# Calculated Debye temperature and elastic constant C11 of crystals of space group R-3

Calculations with PET-MAD-S 1.6, carried out in UPET 0.3.1, provided the Debye temperature and elastic constant C11 of the 10 crystals of space group R-3 given in the table.

```json
[
  {"crystal": "MgSiO3", "elastic Debye temperature (K)": 947.12, "C11 (GPa)": 450.2},
  {"crystal": "Li2VSbO6", "elastic Debye temperature (K)": 724.11, "C11 (GPa)": 294.6},
  {"crystal": "Al6Ru", "elastic Debye temperature (K)": 589.31, "C11 (GPa)": 220.3},
  {"crystal": "TiCu2WO6", "elastic Debye temperature (K)": 514.06, "C11 (GPa)": 343.8},
  {"crystal": "Al6Ag", "elastic Debye temperature (K)": 419.41, "C11 (GPa)": 146.4},
  {"crystal": "Li2MoGeS6", "elastic Debye temperature (K)": 370.91, "C11 (GPa)": 93.1},
  {"crystal": "GaInF6", "elastic Debye temperature (K)": 367.92, "C11 (GPa)": 69.0},
  {"crystal": "LiBiCl6", "elastic Debye temperature (K)": 191.86, "C11 (GPa)": 26.2},
  {"crystal": "CaPdBr6", "elastic Debye temperature (K)": 179.33, "C11 (GPa)": 42.6},
  {"crystal": "TiZnI6", "elastic Debye temperature (K)": 158.65, "C11 (GPa)": 39.0}
]
```

- With 947.12 K, MgSiO3 has the highest Debye temperature of all crystals in the table, whereas the Debye temperature of TiZnI6 is lowest, at 158.65 K.
- Where the elastic constant C11 is higher, the Debye temperature is mostly higher too.
- An exception to this trend is TiCu2WO6: its elastic constant C11 is higher than that of Li2VSbO6 (343.8 GPa vs 294.6 GPa), yet its Debye temperature is lower (514.06 K vs 724.11 K).
- When the crystals are divided according to whether they contain oxygen, the mean Debye temperature is 728.43 K for the 3 that do and 325.34 K for those that do not.